**Surface energy and electron affinity across films that contain antimony**

For 10 films that contain antimony, the table gives the surface energy and electron affinity as calculated with PBEsol in Quantum ESPRESSO.

| crystal | crystal structure | film | surface energy (J/m²) | electron affinity (eV) |
|---|---|---|---|---|
| KMgSb(10-10) | P6_3mc | 8.3 Å | 0.356 | 1.9 |
| CdSb(001) | Pbca | 4.3 Å | 0.373 | 3.5 |
| In3SbP2(11-20) | P3m1 | 4.3 Å | 0.432 | 3.6 |
| AlGa4Sb2As3(11-20) | R3m | 4.1 Å | 0.486 | 3.8 |
| Al2GaInSb4(11-20) | R3m | 4.4 Å | 0.468 | 3.8 |
| AlGaInSb3(100) | Imm2 | 4.4 Å | 0.458 | 3.9 |
| Al2B2SbAs3(010) | Cm | 3.7 Å | 0.587 | 4.0 |
| Al3GaSb3P(010) | Cm | 8.5 Å | 0.608 | 4.2 |
| Al4GaSb3P2(11-20) | R3m | 8.3 Å | 0.586 | 4.3 |
| LaSbTe(101) | P4/nmm | 7.9 Å | 0.689 | 4.7 |

LaSbTe(101) has the highest surface energy in the table, 0.689 J/m², and KMgSb(10-10) the lowest surface energy, 0.356 J/m². On the whole, the electron affinity is larger where the surface energy is higher. AlGa4Sb2As3(11-20) and AlGaInSb3(100) are an exception. With 0.486 J/m² against 0.458 J/m², AlGa4Sb2As3(11-20) has the higher surface energy, yet its electron affinity of 3.8 eV is smaller than the 3.9 eV of AlGaInSb3(100).